Worked example with crystals that contain tellurium and their density of states near the Fermi level and maximum atomic spin moment

Each row of the table below is one of 7 crystals that contain tellurium. The columns give the density of states near the Fermi level and maximum atomic spin moment, which we calculated with LDA in CP2K 2026.2. We did not relax the structures in this step. They had already been relaxed with PBEsol.

| crystal | DOS within 0.2 eV of the Fermi level (states/eV per atom) | max. spin moment of an atom (μB) |
|---|---|---|
| Cr2Te3 (R-3) | 0.333 | 3.452 |
| MnTe (NiAs type) | 0.299 | 4.172 |
| Cr2TeSe (Amm2) | 0.680 | 3.641 |
| ZnCrTe2 (R-3m) | 0.449 | 3.652 |
| GaIn2FeTe6 (P-6m2) | 0.871 | 0.000 |
| VAgTe2 (R-3m) | 0.915 | 2.465 |
| Cr2SbTe (P-6m2) | 0.589 | 3.309 |

Next we compared the density of states near the Fermi level with the maximum atomic spin moment. Crystals with a higher density of states near the Fermi level mostly had a smaller maximum atomic spin moment, though not in every case. Not all crystals followed this. Compared with Cr2Te3, Cr2TeSe had a higher density of states near the Fermi level, 0.680 states/eV per atom against 0.333 states/eV per atom, and still a larger maximum atomic spin moment, 3.641 μB against 3.452 μB. Looking down the maximum atomic spin moment column, we found the largest value for MnTe (4.172 μB) and the smallest for GaIn2FeTe6 (0.000 μB).